# Extinction coefficient at 589 nm, density and minimum direct gap of crystals that contain tellurium

Each row of the table belongs to one of 6 crystals that contain tellurium and shows its extinction coefficient at 589 nm, density and minimum direct gap, as VASP 6.6.1 calculates them with HSE06.

| crystal | structure | extinction coefficient at 589 nm | density (g/cm³) | minimum direct gap (eV) |
|---|---|---|---|---|
| Ge3PbTe4 | R3m | 2.47 | 6.4 | 1.1 |
| PbTe | NiAs type | 1.12 | 7.9 | 0.5 |
| CdCu2SiTe4 | Ama2 | 0.56 | 5.7 | 1.2 |
| CdCu2SiTe4 | I-42m | 0.32 | 5.7 | 1.3 |
| AlGaTeS2 | Pmm2 | 0.00 | 3.7 | 3.3 |
| TeO2 | P4_12_12 | 0.00 | 5.8 | 4.2 |

In most cases, a crystal with a larger minimum direct gap shows a lower extinction coefficient at 589 nm. Ge3PbTe4 runs against this tendency: its minimum direct gap is larger than that of PbTe (1.1 eV against 0.5 eV), yet its extinction coefficient at 589 nm is higher (2.47 against 1.12).